## Calculated elastic constant C12, elastic constant C44 and Fermi velocity of crystals that contain selenium

This table summarises the elastic constant C12, elastic constant C44 and Fermi velocity of 6 crystals that contain selenium. The values are not measured but were calculated with PBEsol in VASP.

```
crystal  structure  C12 (GPa)  C44 (GPa)  mean Fermi velocity (×10⁵ m/s)
MnSe     rock salt         17       27.7                           5.637
NbSeF2      P4/mmm         17       25.8                           4.949
WSe3     ReO3 type         32       15.3                           5.986
InSe     rock salt         47       13.1                           8.803
HgCdSe2     P4/mmm         60       22.2                           6.161
MgCuSe2      P-6m2         72       11.8                           3.804
```

MnSe stands at the upper end of the range, with an elastic constant C44 of 27.7 GPa, and MgCuSe2 at the lower end, with 11.8 GPa. As a rule, though with some exceptions, the crystals with a higher elastic constant C44 are those with a lower elastic constant C12. One departure concerns HgCdSe2 and WSe3. With an elastic constant C44 of 22.2 GPa, HgCdSe2 exceeds WSe3 (15.3 GPa), while its elastic constant C12, at 60 GPa, is higher than that of WSe3, at 32 GPa.